Below are 11 crystals of space group Amm2 that contain boron. For each one, MACE calculations at the MACE-MPA-0 level give the maximum zone-centre phonon frequency without LO shift, mean nearest-neighbour distance and minimum optical phonon frequency shown.

| crystal | max. phonon at Γ, no LO shift (cm⁻¹) | mean nearest-neighbour distance (Å) | min. optical phonon at Γ (cm⁻¹) |
|---|---|---|---|
| FeNiB | 515 | 2.132 | 113.5 |
| Mn3W3B4 | 664 | 2.100 | 110.7 |
| CoAuB2 | 698 | 1.916 | -32.9 |
| VMnB2 | 704 | 1.979 | 189.4 |
| CrNi2B3 | 709 | 1.951 | 125.9 |
| MnFe3Ni2B6 | 715 | 1.943 | 150.0 |
| Fe3Ni2IrB6 | 723 | 1.967 | 85.6 |
| Al2B2PN3 | 742 | 1.767 | -124.8 |
| Ta3B2C | 798 | 2.011 | 91.5 |
| ScGaB2N4 | 824 | 1.726 | 144.0 |
| Al2B2AsN3 | 1106 | 1.647 | 83.4 |

The mean nearest-neighbour distance and the maximum zone-centre phonon frequency without LO shift mostly move in opposite directions: where the mean nearest-neighbour distance is larger, the maximum zone-centre phonon frequency without LO shift is usually lower. Ta3B2C does not fit this tendency: its mean nearest-neighbour distance is larger than that of CoAuB2 (2.011 Å against 1.916 Å), yet its maximum zone-centre phonon frequency without LO shift is higher, 798 cm⁻¹ against 698 cm⁻¹. Of all entries, FeNiB shows the largest mean nearest-neighbour distance (2.132 Å) and Al2B2AsN3 the smallest (1.647 Å).

The table reports imaginary phonon frequencies with a minus sign. When a mode has an imaginary frequency, the structure is not stable as given.